The table lists the volume per atom and density of states near the Fermi level of 7 crystals of space group Pm-3n, calculated with HSE06 in the unnamed plane-wave code.

| crystal | volume per atom (Å³) | DOS within 0.2 eV of the Fermi level (states/eV per atom) |
|---|---|---|
| V3Co | 12.08 | 0.3 |
| Zr3Sn | 22.25 | 1.2 |
| Ta3Ir | 16.91 | 0.2 |
| Ta3Pd | 17.21 | 0.7 |
| V | 13.27 | 0.5 |
| Re3Sn | 15.86 | 0.9 |
| Nb3Sn | 18.43 | 1.2 |

Of the crystals listed, Zr3Sn has the largest volume per atom (22.25 Å³) and V3Co the smallest (12.08 Å³). A higher density of states near the Fermi level mostly goes with a larger volume per atom in these crystals. Counter to this, V combines a higher density of states near the Fermi level than Ta3Ir (0.5 states/eV per atom against 0.2 states/eV per atom) with a smaller volume per atom (13.27 Å³ against 16.91 Å³). Crystals that contain tin (3 in the table) average 18.85 Å³ in volume per atom, against 14.87 Å³ for the others.